The table that follows gives calculated values of Poisson's ratio, mean nearest-neighbour distance and longitudinal speed of sound for 16 crystals of three elements. All calculations were run in UPET with PET-OMat-S.

```json
[
  {"crystal": "ScZrN2", "structure": "Pmmn", "Poisson's ratio": 0.21, "mean nearest-neighbour distance (Å)": 2.27, "longitudinal speed of sound (km/s)": 8.5},
  {"crystal": "W3Mo5N8", "structure": "C2/m", "Poisson's ratio": 0.24, "mean nearest-neighbour distance (Å)": 2.17, "longitudinal speed of sound (km/s)": 7.4},
  {"crystal": "TiTaSi4", "structure": "P2/c", "Poisson's ratio": 0.21, "mean nearest-neighbour distance (Å)": 2.55, "longitudinal speed of sound (km/s)": 6.9},
  {"crystal": "Si14GePb", "structure": "P-4m2", "Poisson's ratio": 0.23, "mean nearest-neighbour distance (Å)": 2.39, "longitudinal speed of sound (km/s)": 6.7},
  {"crystal": "MgNi3C", "structure": "Pm-3m", "Poisson's ratio": 0.33, "mean nearest-neighbour distance (Å)": 2.06, "longitudinal speed of sound (km/s)": 6.5},
  {"crystal": "V2CrRh5", "structure": "Cm", "Poisson's ratio": 0.29, "mean nearest-neighbour distance (Å)": 2.61, "longitudinal speed of sound (km/s)": 5.8},
  {"crystal": "Co3Ni4Pd", "structure": "P2/m", "Poisson's ratio": 0.29, "mean nearest-neighbour distance (Å)": 2.46, "longitudinal speed of sound (km/s)": 5.7},
  {"crystal": "NbCo4W", "structure": "P-6m2", "Poisson's ratio": 0.30, "mean nearest-neighbour distance (Å)": 2.47, "longitudinal speed of sound (km/s)": 5.5},
  {"crystal": "Ti2CrPt", "structure": "Heusler", "Poisson's ratio": 0.32, "mean nearest-neighbour distance (Å)": 2.68, "longitudinal speed of sound (km/s)": 5.4},
  {"crystal": "Ga4FeIr3", "structure": "Im-3m", "Poisson's ratio": 0.32, "mean nearest-neighbour distance (Å)": 2.62, "longitudinal speed of sound (km/s)": 4.8},
  {"crystal": "NbSiBi", "structure": "P4/nmm", "Poisson's ratio": 0.22, "mean nearest-neighbour distance (Å)": 2.76, "longitudinal speed of sound (km/s)": 4.8},
  {"crystal": "AlCuIr", "structure": "half-Heusler", "Poisson's ratio": 0.49, "mean nearest-neighbour distance (Å)": 2.46, "longitudinal speed of sound (km/s)": 4.0},
  {"crystal": "ZnFeTe2", "structure": "P-3m1", "Poisson's ratio": 0.29, "mean nearest-neighbour distance (Å)": 2.65, "longitudinal speed of sound (km/s)": 3.7},
  {"crystal": "MgAgSn", "structure": "half-Heusler", "Poisson's ratio": 0.37, "mean nearest-neighbour distance (Å)": 2.84, "longitudinal speed of sound (km/s)": 3.5},
  {"crystal": "InNi2Sb", "structure": "Immm", "Poisson's ratio": 0.48, "mean nearest-neighbour distance (Å)": 2.76, "longitudinal speed of sound (km/s)": 3.5},
  {"crystal": "Hg2TeS", "structure": "R-3m", "Poisson's ratio": 0.38, "mean nearest-neighbour distance (Å)": 2.89, "longitudinal speed of sound (km/s)": 2.8}
]
```

At the upper end of the mean nearest-neighbour distance values stands Hg2TeS with 2.89 Å. The lower end is held by MgNi3C, with 2.06 Å. Broadly speaking, mean nearest-neighbour distance and longitudinal speed of sound move in opposite directions: the crystals whose mean nearest-neighbour distance is larger mostly show a lower longitudinal speed of sound. A comparison of V2CrRh5 with AlCuIr runs the other way. With 2.61 Å against 2.46 Å, the mean nearest-neighbour distance of V2CrRh5 is larger, while its longitudinal speed of sound, 5.8 km/s against 4.0 km/s, is higher.